Computed Poisson's ratio, volume per atom, maximum zone-centre phonon frequency without LO shift and transverse speed of sound for crystals that contain silicon

The Poisson's ratio, volume per atom, maximum zone-centre phonon frequency without LO shift and transverse speed of sound below are computed values. We got them with PET-OMat-S in UPET, for 6 crystals that contain silicon.

| crystal | Poisson's ratio | volume per atom (Å³) | max. phonon at Γ, no LO shift (cm⁻¹) | transverse speed of sound (km/s) |
|---|---|---|---|---|
| LaCu2Si (R-3m) | 0.31 | 18.583 | 308.5 | 2.4 |
| CoNiRuSi6 (I4mm) | 0.36 | 13.786 | 360.7 | 3.0 |
| TiTaSi2Ge2 (F222) | 0.22 | 15.398 | 359.1 | 3.6 |
| TaWSi3Ge (Amm2) | 0.20 | 14.614 | 367.2 | 3.7 |
| Ti3Co2Si3 (Cmcm) | 0.28 | 13.629 | 473.0 | 4.1 |
| Si9Ge (I-4) | 0.22 | 20.697 | 498.8 | 4.8 |

Now compare the maximum zone-centre phonon frequency without LO shift with the transverse speed of sound. A higher maximum zone-centre phonon frequency without LO shift mostly comes with a higher transverse speed of sound. But look at CoNiRuSi6 and TiTaSi2Ge2. CoNiRuSi6 has the higher maximum zone-centre phonon frequency without LO shift, 360.7 cm⁻¹ against 359.1 cm⁻¹. Yet its transverse speed of sound is lower: 3.0 km/s against 3.6 km/s. The maximum zone-centre phonon frequency without LO shift runs from 308.5 cm⁻¹ for LaCu2Si up to 498.8 cm⁻¹ for Si9Ge.